# Calculated values of mean nearest-neighbour distance, work function and surface energy across films that contain titanium

The data set covers 16 films that contain titanium. For each of them the mean nearest-neighbour distance, work function and surface energy were calculated in VASP with PBEsol, and the results are listed in the table.

```
crystal,crystal structure,film,mean nearest-neighbour distance (Å),work function (eV),surface energy (J/m²)
TiMoSi2(100),Imm2,9.2 Å,2.5125,3.884,2.245
TiMoN2(10-10),P-3m1,7.4 Å,2.0680,4.307,2.304
TiAl3CuPt(010),Amm2,5.5 Å,2.5966,4.219,1.959
ZrTi5N6(100),C2/m,6.4 Å,2.0804,3.082,1.696
HfTiRuN3(010),Imm2,6.2 Å,2.0248,3.348,1.326
Ti2SnBrN3(110),P4/mmm,8.6 Å,2.0890,4.407,-0.172
TiAl2CoNi2(010),Amm2,6.2 Å,2.4310,4.705,1.912
HfTi4N5(010),Immm,4.3 Å,2.0642,2.716,1.604
TiSiGe(001),C2/c,6.5 Å,2.5689,4.013,1.929
TiTaSi4(110),F222,8.3 Å,2.5067,4.287,2.707
TiSb2(101),I4/mcm,6.5 Å,2.7599,4.381,1.093
TiAg(100),P4/nmm,7.2 Å,2.7377,3.702,1.841
TiSi(100),Cmmm,12.7 Å,2.6097,3.893,1.733
Ti2AlCu(001),P2_1/m,7.5 Å,2.6052,4.247,2.559
Ti2N(001),rutile,4.5 Å,1.9531,3.527,2.913
TiNiO3(0001),R-3,13.6 Å,1.8846,6.794,1.536
```

No clear trend connects the mean nearest-neighbour distance with the work function here. The work function ranges from 2.716 eV for HfTi4N5(010) up to 6.794 eV for TiNiO3(0001). Averaged over the 6 crystals that contain nitrogen, the work function is 3.565 eV. For the remaining crystals the mean is 4.412 eV.